**Calculated elastic constant C12, shear modulus, Poisson's ratio and lattice parameter a of crystals of space group F-43m that contain hydrogen**

This section reports the elastic constant C12, shear modulus, Poisson's ratio and lattice parameter a of 6 crystals of space group F-43m that contain hydrogen. The values were calculated with UPET 0.3.1, using PET-OMat-S.

```
crystal	C12 (GPa)	shear modulus (GPa)	Poisson's ratio	a (Å)
SrTiCuH6	45	22.07	0.32	7.5036
BaTiCuH6	46	13.71	0.37	7.7098
BaLiTiH6	23	16.29	0.27	7.9523
TiCuPbH6	50	22.43	0.34	7.3577
SrLiTiH6	22	21.19	0.25	7.6924
CaTiCuH6	44	24.33	0.32	7.3382
```

In general, the Poisson's ratio is higher where the elastic constant C12 is higher. This does not hold for TiCuPbH6 compared with BaTiCuH6. With a higher elastic constant C12, 50 GPa versus 46 GPa, TiCuPbH6 nonetheless has a lower Poisson's ratio, 0.34 versus 0.37.

The elastic constants C12 range from 22 GPa for SrLiTiH6 to 50 GPa for TiCuPbH6. In CaTiCuH6 44 GPa, SrTiCuH6 45 GPa, BaTiCuH6 46 GPa, where one element is exchanged for successive members of the same group, the elastic constant C12 grows from each compound to the next.